A table of band gap, density, effective hole mass and mean nearest-neighbour distance for crystals that contain arsenic

Listed in the table are the band gap, density, effective hole mass and mean nearest-neighbour distance of 7 crystals that contain arsenic, computed with SG4 using the VASP code.

| crystal | band gap (eV) | density (g/cm³) | hole mass (mₑ) | mean nearest-neighbour distance (Å) |
|---|---|---|---|---|
| Al2SbAs (R3m) | 0.392 | 4.03 | 0.19 | 2.511 |
| MgGeSbAs (P-4) | 0.433 | 4.51 | 0.13 | 2.553 |
| Al4GaSb2As3 (I-4m2) | 0.576 | 4.29 | 0.18 | 2.518 |
| Al6As5N (P31m) | 0.656 | 3.82 | 0.30 | 2.216 |
| MgGeAs2 (I-42d) | 0.711 | 4.19 | 0.14 | 2.476 |
| Al4GaAs3P2 (I-4m2) | 1.264 | 3.55 | 0.25 | 2.409 |
| AlAs (wurtzite) | 1.562 | 3.72 | 0.29 | 2.451 |

The mean nearest-neighbour distance is largest for MgGeSbAs (2.553 Å) and smallest for Al6As5N (2.216 Å). As a rule, though not without exceptions, the crystals whose mean nearest-neighbour distance is larger also have a higher density. Look at Al2SbAs and MgGeAs2 to see that the rule is not strict: Al2SbAs has a larger mean nearest-neighbour distance (2.511 Å against 2.476 Å), but a lower density (4.03 g/cm³ against 4.19 g/cm³).